Data set on crystals of the CdI2 type: basal-plane Drude plasma energy and mean nearest-neighbour distance

For 6 crystals of the CdI2 type, the basal-plane Drude plasma energy and mean nearest-neighbour distance were computed with LDA using SIESTA 5.4.2, and the results are collected in the following table.

<table>
<tr><th>crystal</th><th>basal-plane Drude plasma energy (eV)</th><th>mean nearest-neighbour distance (Å)</th></tr>
<tr><td>TiSe2</td><td>3.1</td><td>2.533</td></tr>
<tr><td>PtSe2</td><td>3.2</td><td>2.526</td></tr>
<tr><td>TiTe2</td><td>3.7</td><td>2.731</td></tr>
<tr><td>PdTe2</td><td>6.1</td><td>2.703</td></tr>
<tr><td>CuPt2</td><td>8.2</td><td>2.593</td></tr>
<tr><td>Al2Cu</td><td>8.4</td><td>2.525</td></tr>
</table>

Of the crystals listed, TiTe2 has the largest mean nearest-neighbour distance, 2.731 Å, and Al2Cu has the smallest mean nearest-neighbour distance, 2.525 Å. When the mean nearest-neighbour distance is compared with the basal-plane Drude plasma energy across the table, no systematic trend emerges.